Calculated values of volume per atom and minimum direct gap across crystals of space group R-3 that contain oxygen

For 12 crystals of space group R-3 that contain oxygen, the volume per atom and minimum direct gap were calculated with r2SCAN+D3(BJ)-ATM using the unnamed code, and the results are collected in the table below. The mean atomic mass is derived from the formula alone and is included for reference.

| crystal | mean atomic mass (u) | volume per atom (Å³) | minimum direct gap (eV) |
|---|---|---|---|
| Li2TaNbO6 | 38.4 | 10.505 | 3.468 |
| Sc6TeO12 | 31.0 | 11.285 | 4.349 |
| MgSnO3 | 38.2 | 11.203 | 3.780 |
| Sc3InO6 | 34.6 | 11.882 | 4.702 |
| CaZnC2O6 | 22.5 | 10.623 | 5.723 |
| Ba2LaTaO6 | 69.1 | 16.091 | 4.313 |
| ZnCdC2O6 | 29.8 | 10.299 | 4.787 |
| Al3InO6 | 29.2 | 9.452 | 4.653 |
| TeSeO6 | 37.8 | 10.355 | 1.690 |
| ZnGeO3 | 37.2 | 9.802 | 3.410 |
| Ga3InO6 | 42.0 | 10.327 | 2.977 |
| TiZnO3 | 32.2 | 10.232 | 3.507 |

There is a broad tendency for a higher mean atomic mass to go with a smaller minimum direct gap. Ba2LaTaO6 and TeSeO6 go against this tendency. Ba2LaTaO6 has the higher mean atomic mass (69.1 u against 37.8 u), yet its minimum direct gap is larger (4.313 eV against 1.690 eV).

For MgSnO3, the mean atomic mass is 38.2 u and the minimum direct gap 3.780 eV. For TeSeO6, the figures are 37.8 u and 1.690 eV, so a similar mean atomic mass comes with a clearly different minimum direct gap. In terms of minimum direct gap, the extremes are CaZnC2O6 (5.723 eV) and TeSeO6 (1.690 eV).